Sheets that contain niobium compared by work function and density of states near the Fermi level

Calculated values of work function and density of states near the Fermi level for 7 sheets that contain niobium are collected in the table. The calculations used vdW-DF-C09 in SIESTA 5.4.2. All structures come from an earlier relaxation with PBE+D3(BJ), a different method.

```
crystal        form  work function (eV)  DOS within 0.2 eV of the Fermi level (states/eV per atom)
Nb2CS2     3 layers               5.548                                                      0.302
NbSe2      3 layers               5.760                                                      0.914
ScNbSe2S2  2 layers               5.838                                                      0.176
NbWSeS3    2 layers               5.958                                                      0.559
NbWMoS6    2 layers               6.028                                                      0.375
NbS2       2 layers               6.183                                                      0.857
NbMoS4     2 layers               6.195                                                      0.504
```

Comparing the density of states near the Fermi level with the work function row by row gives no clear pattern. At the top of the range, NbMoS4 reaches a work function of 6.195 eV. At the bottom stands Nb2CS2 with 5.548 eV.